# A table of point defects in crystals that contain vanadium with their density of states near the Fermi level, defect formation energy and outward shift of the neighbours

We consider 8 point defects in crystals that contain vanadium. Their density of states near the Fermi level, defect formation energy and outward shift of the neighbours, given in the table, are results of rev-vdW-DF2 calculations carried out in VASP.

\begin{tabular}{lrrrrr}
\hline
crystal & crystal structure & defect & DOS within 0.4 eV of the Fermi level (states/eV per atom) & defect formation energy (eV) & mean outward shift of neighbours (Å) \\
\hline
VReMo2S8 & Pmm2 & Mo-on-S antisite (next to 2 Mo and 1 Re), cell of 24 atoms & 0.30 & 2.756 & -0.13 \\
VMoTe3Se & P3m1 & V vacancy, cell of 23 atoms & 0.39 & 1.855 & 0.02 \\
VMoTe4 & P-6m2 & V-on-Te antisite (next to 3 Mo), cell of 24 atoms & 0.48 & 3.115 & -0.11 \\
VMoSe2S2 & P3m1 & Mo-on-Se antisite (next to 3 V), cell of 24 atoms & 0.24 & 2.943 & 0.11 \\
VMoS4 & P-6m2 & V-on-Mo antisite, cell of 24 atoms & 0.44 & 0.128 & -0.05 \\
VWS4 & P-6m2 & S vacancy (next to 3 W), cell of 23 atoms & 0.38 & 3.391 & -0.04 \\
VFeTe4 & P-6m2 & Fe vacancy, cell of 23 atoms & 0.72 & 0.790 & 0.00 \\
VCrTe2Se2 & P-6m2 & Te-on-Cr antisite, cell of 24 atoms & 0.73 & 3.498 & 0.21 \\
\hline
\end{tabular}

For these crystals, knowing the outward shift of the neighbours tells us little about the density of states near the Fermi level. The defects are taken to be neutral, and their energies refer to atoms exchanged with the pure elements.